The table lists the maximum gap near the Fermi level and maximum shift of a host atom of 13 oxygen interstitials, calculated at the PBEsol level with Quantum ESPRESSO.

| crystal | crystal structure | defect | max. gap near the Fermi level (eV) | max. shift of a host atom (Å) |
|---|---|---|---|---|
| Li2O | antifluorite | O interstitial, cell of 49 atoms | 4.04 | 0.721 |
| K2GeF6 | P-3m1 | O interstitial, cell of 28 atoms | 3.62 | 0.920 |
| AlGaO3 | R3 | O interstitial, cell of 41 atoms | 3.48 | 1.133 |
| ZnF2 | P4_2/mnm | O interstitial, cell of 25 atoms | 3.18 | 1.434 |
| Zn2Al3GaO8 | R-3m | O interstitial, cell of 29 atoms | 3.04 | 0.598 |
| HfTiO4 | P2_1 | O interstitial, cell of 25 atoms | 2.43 | 0.603 |
| Ta2O5 | Cmmm | O interstitial, cell of 29 atoms | 2.19 | 0.724 |
| TiO2 | P4_2/mnm | O interstitial, cell of 25 atoms | 2.11 | 0.508 |
| BaTiO3 | P4mm | O interstitial, −1% biaxial strain in the (001) plane, cell of 31 atoms | 1.77 | 0.741 |
| Ge2SiN4 | R3m | O interstitial, cell of 29 atoms | 1.24 | 0.488 |
| LiCu3O2 | R-3m | O interstitial, cell of 25 atoms | 0.51 | 0.613 |
| GaAs | wurtzite | O interstitial, cell of 37 atoms | 0.48 | 0.472 |
| Sr2MnO4 | I4/mmm | O interstitial, cell of 29 atoms | 0.44 | 0.312 |

In general, the maximum gap near the Fermi level is larger where the maximum shift of a host atom is larger, although the relation is not strict. One departure from the trend concerns the O interstitial in BaTiO3 and the O interstitial in Zn2Al3GaO8: the maximum shift of a host atom of the O interstitial in BaTiO3 is larger (0.741 Å versus 0.598 Å), yet its maximum gap near the Fermi level (1.77 eV) is smaller than that of the O interstitial in Zn2Al3GaO8 (3.04 eV).

Likewise, the O interstitial in ZnF2 does not follow the trend when compared with the O interstitial in Li2O: its maximum shift of a host atom is larger (1.434 Å against 0.721 Å), whereas its maximum gap near the Fermi level, at 3.18 eV, is smaller than the 4.04 eV of the O interstitial in Li2O. With maximum shift of a host atom values of 0.721 Å and 0.724 Å, the O interstitial in Li2O and the O interstitial in Ta2O5 are nearly matched, yet their maximum gap near the Fermi level is 4.04 eV and 2.19 eV, respectively. The largest maximum gap near the Fermi level in the table, 4.04 eV, belongs to the O interstitial in Li2O, and the smallest, 0.44 eV, to the O interstitial in Sr2MnO4.